## Results for crystals that contain molybdenum: densities of states near the Fermi level

We calculated the densities of states near the Fermi level of 9 crystals that contain molybdenum with LDA, using PySCF. The results are collected in the table. Structure relaxation had been done in advance, with r2SCAN. Unlike the other columns, the mean atomic mass followed directly from the formula.

```
crystal	structure	mean atomic mass (u)	DOS within 0.2 eV of the Fermi level (states/eV per atom)
WMo	CsCl type	139.9	0.503
W2Mo3	C2/m	131.1	0.556
WMo2	CdI2 type	125.2	0.553
WMoSi3Ge	P4mm	72.8	0.117
NbAl3Mo4	P4/mmm	69.7	0.592
WMoSi4	Cmmm	65.4	0.088
ZrTiMo2Si4	Pmm2	55.4	0.614
RuMo2Si6	P-3m1	51.3	0.520
MoB2	P6/mmm	39.2	0.489
```

In this table, the density of states near the Fermi level and the mean atomic mass showed no clear relation to each other.